Calculated effective electron mass and mean nearest-neighbour distance of 10 crystals that contain arsenic (LDA, SIESTA 5.4.2). The mean atomic mass column comes from the formula alone.

\begin{tabular}{lrrrr}
\hline
crystal & structure & mean atomic mass (u) & electron mass (mₑ) & mean nearest-neighbour distance (Å) \\
\hline
CaMg2BiAs & P3m1 & 74.52 & 0.09 & 2.794 \\
Ga2InAs2P & Imm2 & 72.51 & 0.03 & 2.439 \\
Al2GaAs3 & P3m1 & 58.08 & 0.12 & 2.446 \\
Mg4AsBr5 & P-62m & 57.17 & 0.24 & 2.591 \\
K4Mg4SbAs3 & I4mm & 50.01 & 0.14 & 2.949 \\
NaAs & P2\_12\_12\_1 & 48.96 & 0.27 & 2.682 \\
Nb2SbAsO8 & P1 & 42.54 & 2.00 & 1.920 \\
Mg4AsCl5 & P-62m & 34.94 & 0.29 & 2.483 \\
Ga2B3AsN4 & Imm2 & 30.28 & 0.44 & 1.771 \\
LiAsO2 & P3m1 & 28.46 & 1.00 & 1.936 \\
\hline
\end{tabular}

The largest effective electron mass belongs to Nb2SbAsO8, at 2.00 mₑ. The smallest effective electron mass belongs to Ga2InAs2P, at 0.03 mₑ. In most cases a crystal with a larger effective electron mass has a lower mean atomic mass. The trend does not hold for Nb2SbAsO8 and Ga2B3AsN4. Nb2SbAsO8 has the larger effective electron mass, 2.00 mₑ against 0.44 mₑ, but its mean atomic mass is higher, 42.54 u against 30.28 u.